Crystals of space group P-3m1 compared by band gap and lattice parameter a

What this table holds is the band gap and lattice parameter a of 7 crystals of space group P-3m1. None of it is measured: every value comes from vdW-DF calculations run in SIESTA 5.4.2.

<table>
<tr><th>crystal</th><th>band gap (eV)</th><th>a (Å)</th></tr>
<tr><td>IrRu</td><td>0.000</td><td>2.7742</td></tr>
<tr><td>Fe2Ge2O5</td><td>0.000</td><td>3.3264</td></tr>
<tr><td>Ti2CN4</td><td>0.913</td><td>3.3501</td></tr>
<tr><td>Hf2CN4</td><td>2.451</td><td>3.5626</td></tr>
<tr><td>Zr2CN4</td><td>1.971</td><td>3.5978</td></tr>
<tr><td>CdGe2Br6</td><td>2.438</td><td>4.1112</td></tr>
<tr><td>HgGe2Br6</td><td>2.109</td><td>4.1277</td></tr>
</table>

The series Ti2CN4 0.913 eV, Zr2CN4 1.971 eV, Hf2CN4 2.451 eV swaps a single element for the next one down its group, and the band gap goes up each time. There is a tendency here: where the lattice parameter a is larger, the band gap is usually larger too. Compare HgGe2Br6 with Hf2CN4. The lattice parameter a is larger for HgGe2Br6 (4.1277 Å against 3.5626 Å), but the band gap of HgGe2Br6 is smaller (2.109 eV against 2.451 eV).